I calculated the defect formation energy and density of states near the Fermi level of 10 point defects in crystals that contain cobalt with PBEsol, using VASP 6.6.1, and collect the results in the table below.

\begin{tabular}{lrrrr}
\hline
crystal & crystal structure & defect & defect formation energy (eV) & DOS within 0.4 eV of the Fermi level (states/eV per atom) \\
\hline
Hf2CoCu & P4/mmm & Cu vacancy, cell of 31 atoms & 1.0 & 0.893 \\
ZnCoO2 & P-4m2 & O interstitial, cell of 33 atoms & -0.7 & 0.461 \\
CoNi3Si8 & Pmmm & C interstitial, cell of 25 atoms & 3.9 & 0.233 \\
Al2CoNi & Pmma & Co-on-Ni antisite, cell of 32 atoms & 0.2 & 0.555 \\
CoNi2Si6 & Immm & Si-on-Ni antisite, cell of 36 atoms & 3.5 & 0.257 \\
FeCoB & Fmmm & Co-on-Fe antisite, cell of 36 atoms & 0.1 & 0.903 \\
CoNiSi4 & P4/mmm & Si interstitial, −1\% biaxial strain in the (001) plane, cell of 25 atoms & 4.2 & 0.220 \\
LaCoSi & P4/nmm & Co-on-Si antisite, cell of 24 atoms & 2.7 & 0.854 \\
Al3CoNi2 & P-3m1 & Ni-on-Al antisite (next to 2 Co and 6 Ni), cell of 36 atoms & 1.2 & 0.630 \\
Co3NiSi8 & Cmmm & Si interstitial, cell of 25 atoms & 3.2 & 0.246 \\
\hline
\end{tabular}

Crystals with a higher defect formation energy tend to have a lower density of states near the Fermi level, although the trend is not strict. An exception is the Cu vacancy in Hf2CoCu: its defect formation energy of 1.0 eV is higher than that of the O interstitial in ZnCoO2 (−0.7 eV), but its density of states near the Fermi level is higher, 0.893 states/eV per atom compared with 0.461 states/eV per atom. I also find the opposite behaviour for the Co-on-Si antisite in LaCoSi and the Co-on-Ni antisite in Al2CoNi, where the higher defect formation energy belongs to the Co-on-Si antisite in LaCoSi (2.7 eV, compared with 0.2 eV for the Co-on-Ni antisite in Al2CoNi) but the density of states near the Fermi level of the Co-on-Si antisite in LaCoSi, 0.854 states/eV per atom, is higher than the 0.555 states/eV per atom obtained for the Co-on-Ni antisite in Al2CoNi. I find the highest density of states near the Fermi level for the Co-on-Fe antisite in FeCoB (0.903 states/eV per atom) and the lowest density of states near the Fermi level for the Si interstitial in CoNiSi4 (0.220 states/eV per atom).

I considered neutral defects only, with energies given relative to the pure elements as the reservoirs for added or removed atoms.